# Elastic constant C12 and shear modulus of crystals with the bcc structure

We calculated the elastic constant C12 and shear modulus of 7 crystals with the bcc structure. The method was PBEsol. The calculations ran in the unnamed code.

| crystal | C12 (GPa) | shear modulus (GPa) |
|---|---|---|
| Cs | 1.94 | 0.69 |
| Li | 13.20 | 4.34 |
| Ba | 7.52 | 6.33 |
| Sr | 11.69 | 7.17 |
| V | 150.33 | 36.97 |
| Mo | 172.89 | 124.87 |
| Cr | 154.81 | 135.81 |

- The elastic constant C12 and the shear modulus tend to rise together. There may be exceptions.
- Not every pair follows the trend. For Li, the elastic constant C12 is 13.20 GPa and the shear modulus is 4.34 GPa. For Ba, they are 7.52 GPa and 6.33 GPa. So Li has the higher elastic constant C12 but the lower shear modulus.
- Cr has the highest shear modulus, with 135.81 GPa. Cs has the lowest, with 0.69 GPa.